The table lists distance to the site's neighbours, density of states near the Fermi level and change in volume per atom for 12 point defects in crystals that contain gallium, calculated with PBEsol in the unnamed plane-wave code.

```
crystal      crystal structure                                               defect  mean distance to neighbours (Å)  DOS within 0.4 eV of the Fermi level (states/eV per atom)  change in volume (%)
GaFe3               Cu3Au type                           Co-doped, cell of 32 atoms                           2.5389                                                       0.68                -0.025
GaAl3As4                  C2/m  6.25% Se, −1.2% biaxial strain in the (11-20) plane                           2.7117                                                       0.26                 0.095
GaFe6Bi                  P-6m2                           Ni-doped, cell of 24 atoms                           2.6245                                                       0.82                -0.222
Ga2In2BiP3                  Cm                                             12.5% Sn                           2.7177                                                       0.17                 0.223
Ga3Sn                       Cm                           Zn-doped, cell of 32 atoms                           2.7287                                                       0.29                -0.437
Ti10Ga6C                 P-31m                           Zn-doped, cell of 51 atoms                           2.8098                                                       0.95                -0.063
GaBSb2                    P3m1                           Zn-doped, cell of 72 atoms                           2.5625                                                       0.10                 1.065
La3GaO                   Pm-3m                            N-doped, cell of 35 atoms                           2.4582                                                       0.66                 0.486
ThGaRh                   P-62m                                             16.7% Zr                           3.0212                                                       0.66                -2.541
Ga4In2Sb5As                 Pm                                               20% Sn                           2.7395                                                       0.16                -0.585
GaCo                 CsCl type                           Pb-doped, cell of 32 atoms                           2.5593                                                       0.62                 2.916
ZnGaAu                   P-62m                           Cu-doped, cell of 27 atoms                           2.5692                                                       0.28                -1.874
```

The change in volume per atom does not follow the density of states near the Fermi level in any clear way here.